The following table presents the distance to the site's neighbours and change in volume per atom of 14 point defects in crystals that contain platinum, as calculated with PET-OMat-S using UPET 0.3.1.

| crystal | crystal structure | defect | mean distance to neighbours (Å) | change in volume (%) |
|---|---|---|---|---|
| Fe3Pd3Pt2 | P-4m2 | 12.5% Zn | 2.731 | −0.49 |
| Ni7Pt | Fm-3m | Al-doped, cell of 32 atoms | 2.549 | 0.41 |
| Al4NiPt2Ir | Pmm2 | 25% Cd | 3.058 | 8.68 |
| Pt2WMo | Pmm2 | Mn-doped, cell of 32 atoms | 2.777 | −0.60 |
| PdPt3Si3Ge | Pm | 16.7% Ga | 2.704 | 0.91 |
| Ni3PtSi4 | R3 | 12.5% Al | 2.666 | 0.37 |
| Au3Pt | Cu3Au type | Zn-doped, cell of 32 atoms | 2.883 | −0.13 |
| VPt3 | Cu3Au type | Ag-doped, cell of 32 atoms | 2.798 | 0.45 |
| MnPt3 | Cu3Au type | 11.1% Co | 2.757 | −0.22 |
| NiPt | P4/mmm | Au-doped, cell of 32 atoms | 2.692 | 0.47 |
| MnPt7 | Fm-3m | Mg-doped, cell of 32 atoms | 2.814 | 0.12 |
| PdPt3Si4 | Pm | 6.25% As | 2.703 | 1.04 |
| NiPt3Si4 | Pm | 12.5% As | 2.653 | 2.07 |
| TiPtSi2 | Pmn2_1 | 12.5% Ta | 2.752 | 0.38 |

- The largest change in volume per atom in the table belongs to Al4NiPt2Ir with 25% Cd, with 8.68 %. The smallest change in volume per atom is that of Mn-doped Pt2WMo, with −0.60 %.
- In the present set, the change in volume per atom offers no clear indication of the distance to the site's neighbours.
- Taken as a group, the 5 crystals that contain nickel reach a mean change in volume per atom of 2.40 %. The mean for the rest of the table is 0.16 %.